## Calculated density, Fermi velocity and density of states near the Fermi level for crystals that contain ruthenium

Listed below are 6 crystals that contain ruthenium with their density, Fermi velocity and density of states near the Fermi level, as calculated with TM in VASP 6.6.1. The mean atomic mass was not a calculated result. It followed directly from the chemical formula.

```
crystal             density (g/cm³)  mean Fermi velocity (×10⁵ m/s)  DOS within 0.2 eV of the Fermi level (states/eV per atom)  mean atomic mass (u)
AlRu (CsCl type)                8.0                            5.59                                                        0.8                    64
Fe2RuSn (F-43m)                 9.8                            3.21                                                        0.6                    83
NbPtRu2 (P4/mmm)               13.9                            4.61                                                        0.8                   123
TaRu3 (Cu3Au type)             13.9                            4.84                                                        1.1                   121
IrRuWMo (Pmmm)                 16.2                            6.03                                                        0.8                   143
GaRu (CsCl type)               10.5                            4.89                                                        0.9                    85
```

- Crystals with a higher mean atomic mass tended to have a higher density as well.
- Each density was obtained by dividing the mean atomic mass by the volume per atom. A factor of 1.6605 converted u per Å³ into g/cm³.
- The highest density was calculated for IrRuWMo, at 16.2 g/cm³, and the lowest density for AlRu, at 8.0 g/cm³.